Listed below are 6 crystals of space group Fmmm together with their density and volume per atom. The values come from r2SCAN+rVV10 calculations performed in the unnamed code. The mean atomic mass is listed for reference. It was not computed. It is fixed by the formula.

```
crystal	mean atomic mass (u)	density (g/cm³)	volume per atom (Å³)
C	12.0	2.27	8.779
Ni3CuO4	38.0	6.41	9.828
NiCu3O4	39.2	6.27	10.368
Ti3TaMn4	68.0	8.57	13.184
Ti3NbMn4	57.0	7.18	13.190
Cs2AgAuO2	100.4	6.38	26.150
```

In this set, Cs2AgAuO2 has the largest volume per atom: 26.150 Å³. C lies at the other end, with 8.779 Å³. A rough rule holds in this set. A larger volume per atom tends to come with a higher mean atomic mass. Treat it as a tendency only. Not every pair follows the trend. For Ti3NbMn4 the volume per atom is 13.190 Å³ and the mean atomic mass is 57.0 u. For Ti3TaMn4 they are 13.184 Å³ and 68.0 u. So Ti3NbMn4 has the larger volume per atom, but its mean atomic mass is lower.